Crystals of space group I4_1/amd: minimum direct gap and density

This table lists the minimum direct gap and density of 9 crystals of space group I4_1/amd, as calculated with PBE in Quantum ESPRESSO.

| crystal | minimum direct gap (eV) | density (g/cm³) |
|---|---|---|
| LaVO4 | 3.02 | 4.5 |
| LaNO4 | 3.46 | 4.7 |
| CaZnF4 | 4.47 | 4.1 |
| LiGaO2 | 3.48 | 5.0 |
| HfS2 | 1.22 | 5.6 |
| Cu2PbO2 | 1.03 | 7.9 |
| NaReS4 | 0.48 | 3.2 |
| GeO2 | 2.58 | 5.3 |
| ZrHfO4 | 3.50 | 8.4 |

Of all entries, CaZnF4 has the largest minimum direct gap, at 4.47 eV, and NaReS4 the smallest, at 0.48 eV. For this set of crystals, minimum direct gap and density vary without any clear connection.